## Point defects in crystals that contain molybdenum compared by distance to the site's neighbours and change in volume per atom

The table below lists the distance to the site's neighbours and change in volume per atom of 13 point defects in crystals that contain molybdenum, all calculated with PET-OMAD-S in UPET.

```
crystal    crystal structure                      defect  mean distance to neighbours (Å)  change in volume (%)
BaMoO4                I4_1/a                    12.5% Sr                             2.64                  -1.6
MoGe2                   Pnma                    12.5% Si                             2.74                  -1.2
GaMo2C              P6_3/mmc                       25% N                             2.11                  -0.9
TaMoN                 P4/nmm                     12.5% W                             2.18                  -0.5
TiMoN2                 P-3m1   O-doped, cell of 36 atoms                             2.18                   0.1
WMo3                    Immm                     3.7% Ta                             2.74                   0.4
NbMo               CsCl type                    6.25% Hf                             2.81                   0.5
W2MoSi6                 C222                    12.5% Nb                             2.63                   0.6
TiAl10Mo                P312  Hg-doped, cell of 36 atoms                             2.85                   1.3
TiMo7                   Cmmm                    14.3% Nb                             2.73                   1.6
MoP                  WC type  Sb-doped, cell of 36 atoms                             2.59                   2.1
ZrMo2            cubic Laves                      25% Nb                             2.70                   2.4
Ta2Mo2CN3               P3m1                    12.5% Bi                             2.38                   3.6
```

Knowing the change in volume per atom of a crystal here tells us little about its distance to the site's neighbours. The change in volume per atom is largest for Ta2Mo2CN3 with 12.5% Bi, at 3.6 %, and smallest for BaMoO4 with 12.5% Sr, at -1.6 %.